Calculated Debye temperature, longitudinal speed of sound and effective hole mass of crystals that contain oxygen

Below are 15 crystals that contain oxygen with their Debye temperature, longitudinal speed of sound and effective hole mass, calculated with PBE using the unnamed code.

```
crystal               elastic Debye temperature (K)  longitudinal speed of sound (km/s)  hole mass (mₑ)
YGaO3 (R3c)                                   480.5                               6.044            2.79
Zn4SiGeSn2O12 (R3)                            568.3                               6.974            2.64
HfCd2SnO6 (R3)                                429.0                               5.702            2.50
Si3SnO8 (Immm)                                841.2                               9.186            1.40
ZrTiPb2O6 (P4mm)                              289.2                               3.908            0.58
MgHfAl2O6 (P4/mmm)                            675.5                               7.644            0.96
SiGe2SnO8 (Pm)                                701.9                               7.998            1.42
Ti2Sn3O10 (P4_2/mnm)                          587.0                               7.357            1.59
In2SiGeO7 (Imma)                              543.7                               6.998            4.46
Zr3GeO8 (P2/m)                                605.0                               7.756            1.90
ScInO3 (R3c)                                  503.4                               6.768            1.81
HfSiN2O (P2_1)                                376.8                               5.327            2.79
VAgO3 (Fd-3m)                                 345.2                               5.759            0.78
MgO (rock salt)                               896.0                               9.370            0.85
TiGeO4 (Cmmm)                                 738.4                               8.500            1.78
```

Sorting by effective hole mass leaves the longitudinal speed of sound scattered without a visible pattern. The effective hole mass is largest for In2SiGeO7 (4.46 mₑ) and smallest for ZrTiPb2O6 (0.58 mₑ).